**Calculated band gaps of crystals of four elements**

For 8 crystals of four elements, the band gaps were computed with PBE+D3, using SIESTA. The results are given in the table. We took the structures as relaxed with PBE and did not relax them again. The mean atomic mass is included for reference. It is fixed by the formula, not computed.

| crystal | structure | band gap (eV) | mean atomic mass (u) |
|---|---|---|---|
| ZnHgTeS | R3m | 0.000 | 106.4 |
| BaAl2PbO6 | R32 | 0.000 | 49.4 |
| ZnCdHgTe3 | P3m1 | 0.188 | 126.9 |
| Ga10SbAsP8 | Pm | 0.399 | 57.1 |
| LaAl2BiO6 | I-42m | 2.524 | 49.8 |
| CaLaAlO4 | I4mm | 3.070 | 38.6 |
| ZnAl6SiN8 | Pm | 3.548 | 23.0 |
| BaLiGaF6 | P-31c | 6.108 | 36.4 |

Crystals with a larger band gap mostly have a lower mean atomic mass, though this is a tendency and not a strict rule. Compare Ga10SbAsP8 with BaAl2PbO6. Although Ga10SbAsP8 has the larger band gap (0.399 eV versus 0.000 eV), its mean atomic mass of 57.1 u is higher than the 49.4 u of BaAl2PbO6.